Calculations with optB88-vdW in SIESTA supply the band gap, effective electron mass and lattice parameter a of 6 crystals of space group P4/nmm that contain oxygen, and these values make up the table below.

```
crystal  band gap (eV)  electron mass (mₑ)  a (Å)
BiIO             1.343               0.254  4.067
PbO              1.408               0.333  4.117
SrO              3.248               0.375  4.443
BaO              3.440               0.541  4.701
LaIO             3.176               1.032  4.170
YIO              3.346               1.548  3.939
```

The band gap is largest for BaO, which reaches 3.440 eV, and smallest for BiIO, which has 1.343 eV. A general tendency may be observed here: the larger the band gap, the larger, as a rule, the effective electron mass. Consider, as a counterexample, SrO and LaIO. The band gap is 3.248 eV for SrO and 3.176 eV for LaIO, whereas the effective electron mass is 0.375 mₑ and 1.032 mₑ, so the effective electron mass of SrO is smaller despite its larger band gap.